The Fermi velocity and density of states near the Fermi level given here for 14 crystals of two elements were obtained by calculation, using r2SCAN as implemented in GPAW 26.7.0. The crystal structures had been relaxed with PBE before these calculations were made. Please keep in mind that the mean atomic mass follows from the formula alone and did not come out of the calculations.

| crystal | structure | mean Fermi velocity (×10⁵ m/s) | DOS within 0.2 eV of the Fermi level (states/eV per atom) | mean atomic mass (u) |
|---|---|---|---|---|
| TiH2 | I4/mmm | 2.551 | 0.35 | 17 |
| TaCu | R-3m | 5.596 | 0.72 | 122 |
| TiMo | CsCl type | 4.196 | 1.75 | 72 |
| Ga2Pt | P4/mmm | 8.306 | 0.36 | 112 |
| FeSe | NiAs type | 2.419 | 1.14 | 67 |
| TaC | P6_3/mmc | 6.315 | 0.43 | 96 |
| FeSn2 | P4/mmm | 8.085 | 0.24 | 98 |
| Be2B | antifluorite | 10.212 | 0.24 | 10 |
| AgSn3 | P-6m2 | 10.189 | 0.45 | 116 |
| AgMo | P4/nmm | 4.218 | 0.80 | 102 |
| YAg2 | I4/mmm | 5.997 | 0.39 | 102 |
| MnAl | P4/mmm | 5.260 | 0.48 | 41 |
| NbAg3 | Cu3Au type | 1.837 | 2.09 | 104 |
| YGe | Cmcm | 4.967 | 0.46 | 81 |

Be2B has the highest Fermi velocity in this set, 10.212 ×10⁵ m/s, while NbAg3 has the lowest, 1.837 ×10⁵ m/s. Crystals with a higher Fermi velocity mostly have a lower density of states near the Fermi level, though not in every case.

TaCu and TiH2 go against this tendency. The Fermi velocity of TaCu (5.596 ×10⁵ m/s) is higher than that of TiH2 (2.551 ×10⁵ m/s), yet its density of states near the Fermi level (0.72 states/eV per atom) is higher than the density of states near the Fermi level of TiH2 (0.35 states/eV per atom). Although TiMo and AgMo are almost equal in Fermi velocity (4.196 ×10⁵ m/s against 4.218 ×10⁵ m/s), the density of states near the Fermi level of TiMo is 1.75 states/eV per atom and that of AgMo is 0.80 states/eV per atom.